Band gap and volume per atom of crystals that contain boron

Below are 8 crystals that contain boron with their band gap and volume per atom. The values come from calculations with r2SCAN, run in the unnamed code. The calculations do not give the mean atomic mass. The formula does.

```
crystal              mean atomic mass (u)  band gap (eV)  volume per atom (Å³)
ZrNb3B8 (P6/mmm)                       38            0.0                   9.5
NbV2B3 (P-3m1)                         38            0.0                  10.6
Nb3BC (Pmc2_1)                         60            0.0                  12.2
Ir2B (antifluorite)                   132            0.0                  12.4
Ga2InB3P3N3 (P31m)                     35            0.5                  12.4
CuBSe2 (I-42d)                         58            1.7                  16.9
GaBAs2 (R3m)                           58            0.6                  18.1
AlAg2BS4 (I-4)                         48            2.6                  18.6
```

The volume per atom and the band gap tend to rise together. A larger volume per atom mostly goes with a larger band gap. Compare GaBAs2 and CuBSe2. GaBAs2 has a larger volume per atom, 18.1 Å³ against 16.9 Å³. Yet its band gap is smaller, 0.6 eV against 1.7 eV. Split the table into the 3 crystals that contain niobium and the rest. The mean band gap is 0.0 eV for the first group and 1.1 eV for the second.